### Table of minimum direct gap and electron affinity for films that contain oxygen

Each row is one of 7 films that contain oxygen. The columns give the minimum direct gap and electron affinity. These are calculated values (revPBE, SIESTA).

| crystal | crystal structure | film | minimum direct gap (eV) | electron affinity (eV) |
|---|---|---|---|---|
| Ag6SeO2(111) | – | 8 Å, Se at the surface | 0.88 | 4.36 |
| Ag6SO2(111) | – | 8 Å, S at the surface | 0.94 | 4.46 |
| Ta2O5(010) | Pmmn | 19.7 Å | 1.91 | 4.12 |
| YTaO4(100) | I-4m2 | 6.0 Å | 1.96 | 3.55 |
| Nb2O5(100) | C2/m | 6.5 Å | 2.69 | 3.67 |
| TiO2(010) | Pnma | 3.7 Å | 3.35 | 4.20 |
| HfO2(100) | P4_2/nmc | 3.6 Å | 4.03 | 2.09 |

HfO2(100) has the largest minimum direct gap in the table, with 4.03 eV. Ag6SeO2(111) has the smallest minimum direct gap, with 0.88 eV. As a rule, a larger electron affinity comes with a smaller minimum direct gap. There may be exceptions. Not all crystals follow it. TiO2(010) has a larger electron affinity than YTaO4(100), 4.20 eV versus 3.55 eV. Its minimum direct gap, however, is larger: 3.35 eV versus 1.96 eV.